The table below lists the mean nearest-neighbour distance, maximum atomic spin moment and density of 9 crystals that contain cobalt, all calculated with PBEsol in Quantum ESPRESSO.

| crystal | mean nearest-neighbour distance (Å) | max. spin moment of an atom (μB) | density (g/cm³) |
|---|---|---|---|
| LaZnCo2Ni2 (Ama2) | 2.49 | 1.23 | 8.5 |
| Co3Ir (R-3m) | 2.47 | 1.82 | 13.1 |
| CoNiO3 (R-3) | 1.87 | 0.75 | 6.4 |
| Co2NiRh (P3m1) | 2.46 | 1.83 | 10.2 |
| InCoF4 (P-43m) | 1.93 | 2.32 | 4.1 |
| Co3InN (Pm-3m) | 2.05 | 0.84 | 9.3 |
| CoNi2Pd (P3m1) | 2.46 | 1.92 | 10.0 |
| CoNi3 (Cu3Au type) | 2.45 | 1.75 | 9.4 |
| Mn2Co3S2 (R-3m) | 2.21 | 3.44 | 6.7 |

We looked for a trend between the maximum atomic spin moment and the mean nearest-neighbour distance here and found none worth stating.